Densities of states near the Fermi level of crystals of space group P2/m that contain selenium

Listed below are 9 crystals of space group P2/m that contain selenium together with their densities of states near the Fermi level. The values come from r2SCAN+rVV10 calculations performed in VASP. Structural relaxation was carried out beforehand with r2SCAN+D3(BJ), and the resulting structures were used without further change. The mean atomic mass column follows from the formula of each crystal and is included for reference.

| crystal | mean atomic mass (u) | DOS within 0.2 eV of the Fermi level (states/eV per atom) |
|---|---|---|
| HfPtTe2Se2 | 131 | 0.15 |
| TaPtSe4 | 115 | 0.51 |
| HfSnSe4 | 102 | 0.16 |
| NbPtSe4 | 101 | 0.55 |
| HfNbSe4 | 98 | 0.41 |
| HfTaSe2S2 | 97 | 0.33 |
| ZrSnSe4 | 88 | 0.17 |
| HfSnSe2S2 | 87 | 0.10 |
| VSnSe4 | 81 | 0.53 |

Comparing the density of states near the Fermi level with the mean atomic mass across the table reveals no consistent pattern. The 5 crystals that contain hafnium have a mean density of states near the Fermi level of 0.23 states/eV per atom, compared with 0.44 states/eV per atom for the others. Of all entries, NbPtSe4 shows the highest density of states near the Fermi level (0.55 states/eV per atom). At the other end stands HfSnSe2S2, with 0.10 states/eV per atom.